### Calculated values for crystals that contain selenium, mean nearest-neighbour distance, bulk modulus, Young's modulus and Poisson's ratio

The following table gives calculated mean nearest-neighbour distance, bulk modulus, Young's modulus and Poisson's ratio for 7 crystals that contain selenium. The calculations used PBE+D3(BJ) and were carried out in VASP.

```json
[
  {"crystal": "Zn3SeS2 (C222)", "mean nearest-neighbour distance (Å)": 2.388, "bulk modulus (GPa)": 79, "Young's modulus (GPa)": 99.33, "Poisson's ratio": 0.2909},
  {"crystal": "Zr3HfSe8 (P-3m1)", "mean nearest-neighbour distance (Å)": 2.675, "bulk modulus (GPa)": 36, "Young's modulus (GPa)": 64.62, "Poisson's ratio": 0.1980},
  {"crystal": "HfTeSe (P3m1)", "mean nearest-neighbour distance (Å)": 2.732, "bulk modulus (GPa)": 32, "Young's modulus (GPa)": 57.80, "Poisson's ratio": 0.2024},
  {"crystal": "Ge2SnSe3S3 (P31m)", "mean nearest-neighbour distance (Å)": 2.509, "bulk modulus (GPa)": 38, "Young's modulus (GPa)": 56.12, "Poisson's ratio": 0.2562},
  {"crystal": "Sn3SeS5 (P3m1)", "mean nearest-neighbour distance (Å)": 2.602, "bulk modulus (GPa)": 35, "Young's modulus (GPa)": 55.81, "Poisson's ratio": 0.2375},
  {"crystal": "GaIn3TeSe3 (P3m1)", "mean nearest-neighbour distance (Å)": 2.655, "bulk modulus (GPa)": 26, "Young's modulus (GPa)": 36.20, "Poisson's ratio": 0.2697},
  {"crystal": "HgPbSe2 (R3m)", "mean nearest-neighbour distance (Å)": 2.722, "bulk modulus (GPa)": 24, "Young's modulus (GPa)": 15.18, "Poisson's ratio": 0.3967}
]
```

The largest mean nearest-neighbour distance in the table belongs to HfTeSe, and the smallest mean nearest-neighbour distance belongs to Zn3SeS2. Sorting by mean nearest-neighbour distance and by bulk modulus gives broadly opposite orders, since crystals with a larger mean nearest-neighbour distance tend to have a lower bulk modulus. When Zr3HfSe8 and Sn3SeS5 are compared, the tendency is reversed: Zr3HfSe8 has the larger mean nearest-neighbour distance, 2.675 Å against 2.602 Å, yet its bulk modulus is higher, 36 GPa against 35 GPa.